Data set on crystals of space group Pnnm: band gap and lattice parameter a

For 8 crystals of space group Pnnm, the band gap and lattice parameter a were computed with rev-vdW-DF2 using VASP, and the results are collected in the following table.

```
crystal  band gap (eV)   a (Å)
FeSe2            0.308  4.7946
CoTe2            0.000  5.3272
CuCl2            0.000  3.8234
FeS2             0.840  4.4307
WTeSe            0.826  5.8898
FeTe2            0.000  5.2443
MnO2             0.000  4.3045
MnS2             0.000  4.6731
```

Within this set, the band gap cannot be inferred from the lattice parameter a in any clear way.